Calculated density of states near the Fermi level and work function of films that contain copper

We start with 10 films that contain copper. Their density of states near the Fermi level and work function were calculated with PBEsol in GPAW 26.7.0, and the table shows the results.

| crystal | crystal structure | film | DOS within 0.2 eV of the Fermi level (states/eV per atom) | work function (eV) |
|---|---|---|---|---|
| Ni2Cu(110) | – | 7 Å, Cu at the surface | 1.21 | 4.61 |
| Ti4Ni3Cu2(111) | – | 10 Å, Cu at the surface | 1.12 | 4.86 |
| TiCu2Au(110) | P4/mmm | 4.5 Å | 0.95 | 4.49 |
| Al6Co5Cu5Sn4(110) | – | 10 Å, Sn at the surface | 0.55 | 4.16 |
| Al6In4Co5Cu5(110) | – | 10 Å, In at the surface | 0.53 | 4.30 |
| Al2CuIr(10-10) | P6_3mc | 3.6 Å | 0.51 | 4.56 |
| AlInCu(110) | Fmmm | 6.6 Å | 0.37 | 4.26 |
| Cu6Ag(001) | C2/m | 5.7 Å | 0.32 | 4.49 |
| AlCu(11-20) | WC type | 11.0 Å | 0.28 | 4.07 |
| Al2CuSiN4(11-20) | P-6m2 | 7.9 Å | 0.18 | 5.12 |

- At one end of the range is Ni2Cu(110), whose density of states near the Fermi level is highest in the table at 1.21 states/eV per atom, and at the other end is Al2CuSiN4(11-20), whose density of states near the Fermi level is lowest, at 0.18 states/eV per atom.
- We looked for a connection between density of states near the Fermi level and work function in these data but found none that is clear.
- Taking the mean density of states near the Fermi level of the 6 crystals that contain aluminium gives 0.40 states/eV per atom, and the same mean for all the others gives 0.90 states/eV per atom.